# Calculated effective electron masses of crystals that contain silicon

This table holds calculated effective electron masses for 11 crystals that contain silicon. The method was PBE+D3(BJ), and the program was SIESTA 5.4.2. Before these calculations, the geometries were relaxed with PBEsol. Mean atomic mass comes from the formula, not from the calculations.

| crystal | structure | mean atomic mass (u) | electron mass (mₑ) |
|---|---|---|---|
| Si5GeN8 | Pm | 23.2 | 0.516 |
| Si3N4 | P6_3/m | 20.0 | 0.498 |
| MgZnSi2O6 | C2/c | 24.2 | 0.449 |
| Mg3ZnSi4O12 | C2 | 22.1 | 0.440 |
| MgZn3Si4O12 | C2 | 26.2 | 0.425 |
| Ge2SiN4 | Pm | 32.8 | 0.378 |
| Si3Ge3N8 | R-3m | 29.6 | 0.365 |
| Si2GeSnO8 | Pm | 31.3 | 0.326 |
| SiGeSnN4 | Pm | 39.4 | 0.298 |
| SiGe3O8 | C2/m | 31.2 | 0.281 |
| SiGe4SnN8 | Pm | 39.2 | 0.265 |

A larger effective electron mass usually goes with a lower mean atomic mass in this table. The trend fails for Ge2SiN4 against SiGe3O8. Effective electron mass: 0.378 mₑ and 0.281 mₑ. Mean atomic mass: 32.8 u and 31.2 u. The mean atomic mass of Ge2SiN4 is higher despite the larger effective electron mass. Split the table by whether the crystals contain tin. The 3 that do have a mean effective electron mass of 0.296 mₑ. The others have 0.419 mₑ. The effective electron mass spans from 0.265 mₑ for SiGe4SnN8 to 0.516 mₑ for Si5GeN8.

Calculations like these do not tell whether a crystal can actually be made. Several of the crystals here exist only on paper.